### Calculated elastic constant C12 and maximum zone-centre phonon frequency without LO shift for a set of crystals that contain mercury

Calculations with UPET at the PET-OMat-S level supply the elastic constant C12 and maximum zone-centre phonon frequency without LO shift of the 13 crystals that contain mercury assembled in the table.

```
crystal,C12 (GPa),"max. phonon at Γ, no LO shift (cm⁻¹)"
BeHgS2 (P3m1),40.74,579.99
AlAgHg2S4 (I-42m),48.79,400.80
MgCd2HgS4 (I-42m),46.01,327.62
Zn3HgTe3S (P3m1),31.83,286.09
Cd2Hg2SeS3 (P3m1),41.02,270.65
Cd7HgSe8 (P3m1),36.78,183.38
Ac4MgHgGe2 (R-3m),34.75,181.62
CaHgSn2 (P4/mmm),40.29,174.67
ZnCd2Hg3Te6 (P3m1),23.06,168.10
Cd3Hg3Te5Se (P3m1),28.16,153.18
HgPb2Se3 (P-3m1),37.14,147.16
HgSnSe2 (R-3m),42.98,122.66
CuHg2Sn (Heusler),50.40,75.06
```

At one end of the range of elastic constants C12 stands CuHg2Sn with 50.40 GPa, at the other ZnCd2Hg3Te6 with 23.06 GPa. Knowing the maximum zone-centre phonon frequency without LO shift of a crystal in this set says little about its elastic constant C12, since the two vary without any evident pattern.